Calculations with PET-OMat-S, carried out in UPET 0.3.1, gave the density and volume per atom of 7 crystals that contain nitrogen shown in the table. Unlike the other columns, the mean atomic mass was derived from the chemical formula rather than from the calculations.

<table>
<tr><th>crystal</th><th>structure</th><th>density (g/cm³)</th><th>volume per atom (Å³)</th><th>mean atomic mass (u)</th></tr>
<tr><td>In3Sb2N</td><td>P3m1</td><td>5.73</td><td>29.06</td><td>100.33</td></tr>
<tr><td>TiTaNbN3</td><td>P-62c</td><td>8.99</td><td>11.20</td><td>60.62</td></tr>
<tr><td>Ga3AsN2</td><td>R3</td><td>5.65</td><td>15.28</td><td>52.02</td></tr>
<tr><td>Ga4InN5</td><td>I-4m2</td><td>6.14</td><td>12.55</td><td>46.37</td></tr>
<tr><td>SrVN2</td><td>P2_1/c</td><td>4.52</td><td>15.30</td><td>41.64</td></tr>
<tr><td>Y2GaBN4</td><td>Cm</td><td>4.00</td><td>16.30</td><td>39.30</td></tr>
<tr><td>Li6NCl3</td><td>I4/m</td><td>1.71</td><td>15.77</td><td>16.20</td></tr>
</table>

A tendency was seen for the mean atomic mass to be higher in crystals with a higher density. An exception was TiTaNbN3, whose density of 8.99 g/cm³ exceeded the 5.73 g/cm³ of In3Sb2N, while its mean atomic mass of 60.62 u was lower than the 100.33 u of In3Sb2N. Although the atoms of In3Sb2N are heavier, it is the less dense of the two because they take up more room, with a volume per atom of 29.06 Å³ against 11.20 Å³ for TiTaNbN3. A similar density did not imply a similar mean atomic mass: In3Sb2N (5.73 g/cm³) and Ga3AsN2 (5.65 g/cm³) had values of mean atomic mass of 100.33 u and 52.02 u, respectively.